Here you find 10 crystals of space group P-4m2. For each of them, the density, mean nearest-neighbour distance and band gap were calculated with rev-vdW-DF2 in Quantum ESPRESSO 7.5, and the table shows the results.

| crystal | density (g/cm³) | mean nearest-neighbour distance (Å) | band gap (eV) |
|---|---|---|---|
| TiGeO4 | 5.15 | 1.8565 | 1.894 |
| AlInP2 | 3.64 | 2.4363 | 1.565 |
| AlInAs2 | 4.72 | 2.5208 | 0.597 |
| LiGa3As2Se2 | 4.66 | 2.4691 | 0.521 |
| MgCu2F12 | 3.15 | 1.8272 | 0.313 |
| Pb2SO | 8.36 | 2.6572 | 0.190 |
| AlInBi2 | 6.51 | 2.8222 | 0.000 |
| Pb2TeO | 8.70 | 2.9328 | 0.000 |
| Ga3CuAs2Se2 | 5.29 | 2.4406 | 0.000 |
| Ga3AuAs2Se2 | 6.11 | 2.4904 | 0.000 |

As a tendency, a crystal with a larger band gap has a lower density. One exception is TiGeO4, whose band gap of 1.894 eV is larger than the 0.313 eV of MgCu2F12, whilst its density, 5.15 g/cm³, is higher than 3.15 g/cm³. The tendency is broken once more by Pb2SO and Ga3CuAs2Se2. Although the band gap of Pb2SO is larger (0.190 eV against 0.000 eV), the density of Pb2SO is higher, with 8.36 g/cm³ against 5.29 g/cm³.